Here I report calculated mean nearest-neighbour distance and formation energy for 13 crystals of space group R-3m that contain bismuth. All values come from PET-OMat-S calculations carried out in UPET.

| crystal | mean nearest-neighbour distance (Å) | formation energy (eV/atom) |
|---|---|---|
| CuBiS2 | 2.66 | −0.156 |
| Mg6BiAs3 | 2.70 | −0.352 |
| CuBiSe2 | 2.76 | −0.172 |
| LiBiSe2 | 2.88 | −0.717 |
| Bi2Se3 | 2.94 | 0.084 |
| RbBiS2 | 2.99 | −0.774 |
| AlInBi2 | 3.03 | 0.138 |
| InBiSe2 | 3.05 | −0.394 |
| TlBiSe2 | 3.07 | −0.447 |
| RbBiSe2 | 3.12 | −0.775 |
| TlBiTe2 | 3.25 | −0.308 |
| RbBiTe2 | 3.32 | −0.616 |
| SnBi | 3.46 | 0.111 |

The formation energy does not follow the mean nearest-neighbour distance in any clear way here. Averaged over the 3 crystals that contain rubidium, the formation energy is −0.722 eV/atom. The remaining crystals average −0.221 eV/atom.